# Calculated minimum optical phonon frequency, maximum zone-centre phonon frequency without LO shift and mean nearest-neighbour distance for crystals that contain bismuth

Each row is one of 10 crystals that contain bismuth. The minimum optical phonon frequency, maximum zone-centre phonon frequency without LO shift and mean nearest-neighbour distance come from calculations with PBEsol. The program was VASP 6.6.1.

```
crystal,structure,min. optical phonon at Γ (cm⁻¹),"max. phonon at Γ, no LO shift (cm⁻¹)",mean nearest-neighbour distance (Å)
Al2In2BiAs3,Amm2,22.01,335.8,2.56
CuSiBiS,R3m,44.97,508.4,2.32
Au2SnBi,P-6m2,56.74,155.8,2.83
Al8BiAs7,Pmm2,33.36,375.4,2.47
Li2HgBi,F-43m,62.38,233.9,3.06
Bi3SbTe5Se,Cm,34.01,154.2,3.01
Bi2SeO2,I4/mmm,55.53,433.4,2.50
KTi2BiO6,I-42m,-143.57,782.0,2.08
LiTl2Bi,Heusler,64.58,114.8,3.29
Ru2BiAsO6,R3,86.96,599.5,2.03
```

Crystals with a higher maximum zone-centre phonon frequency without LO shift tend to have a smaller mean nearest-neighbour distance. The rule is not strict. Compare Li2HgBi and Au2SnBi. Li2HgBi has the higher maximum zone-centre phonon frequency without LO shift, 233.9 cm⁻¹ against 155.8 cm⁻¹. But its mean nearest-neighbour distance, 3.06 Å, is larger than the 2.83 Å of Au2SnBi. LiTl2Bi has the largest mean nearest-neighbour distance in the table, at 3.29 Å. Ru2BiAsO6 has the smallest mean nearest-neighbour distance, at 2.03 Å.

Read the minus signs with care. A negative entry here is an imaginary frequency, and it tells us that the structure is unstable as it stands.